# Calculated band gap and ionisation energy for films that contain selenium

Here we look at 10 films that contain selenium. Their band gap and ionisation energy were calculated with rSCAN, using VASP, and are given in the table. The geometries were relaxed first, using r2SCAN, and then kept fixed for these calculations.

```json
[
  {"crystal": "Zn3TeSeS(100)", "crystal structure": "Imm2", "film": "8.1 Å", "band gap (eV)": 2.0, "ionisation energy (eV)": 5.60},
  {"crystal": "CdPbSe2(10-10)", "crystal structure": "P6_3mc", "film": "7.3 Å", "band gap (eV)": 1.8, "ionisation energy (eV)": 5.57},
  {"crystal": "MgSe(110)", "crystal structure": "zinc blende", "film": "8.4 Å", "band gap (eV)": 3.3, "ionisation energy (eV)": 6.57},
  {"crystal": "BeSe(110)", "crystal structure": "zinc blende", "film": "3.7 Å", "band gap (eV)": 4.0, "ionisation energy (eV)": 6.68},
  {"crystal": "KHgSe(001)", "crystal structure": "C2/m", "film": "21.7 Å", "band gap (eV)": 1.0, "ionisation energy (eV)": 3.47},
  {"crystal": "Mg5Te3Se2(100)", "crystal structure": "C2/m", "film": "18.3 Å", "band gap (eV)": 1.6, "ionisation energy (eV)": 5.41},
  {"crystal": "Sc2Ge2Te4Se(010)", "crystal structure": "Cm", "film": "11.5 Å", "band gap (eV)": 1.3, "ionisation energy (eV)": 5.16},
  {"crystal": "ZnCu2GeSe2S2(110)", "crystal structure": "Pmn2_1", "film": "10.0 Å", "band gap (eV)": 1.3, "ionisation energy (eV)": 5.11},
  {"crystal": "Mg3Se2S(11-20)", "crystal structure": "P3m1", "film": "8.3 Å", "band gap (eV)": 3.4, "ionisation energy (eV)": 6.55},
  {"crystal": "BeCd4Te3Se2(010)", "crystal structure": "Cm", "film": "8.7 Å", "band gap (eV)": 2.0, "ionisation energy (eV)": 5.83}
]
```

Crystals with a larger band gap mostly also have a higher ionisation energy. Mg3Se2S(11-20) and MgSe(110) depart from this pattern. The band gap is larger for Mg3Se2S(11-20) (3.4 eV) than for MgSe(110) (3.3 eV), yet the ionisation energy of Mg3Se2S(11-20), at 6.55 eV, is lower than the 6.57 eV found for MgSe(110). The largest band gap we found belongs to BeSe(110), at 4.0 eV. The smallest belongs to KHgSe(001), at 1.0 eV.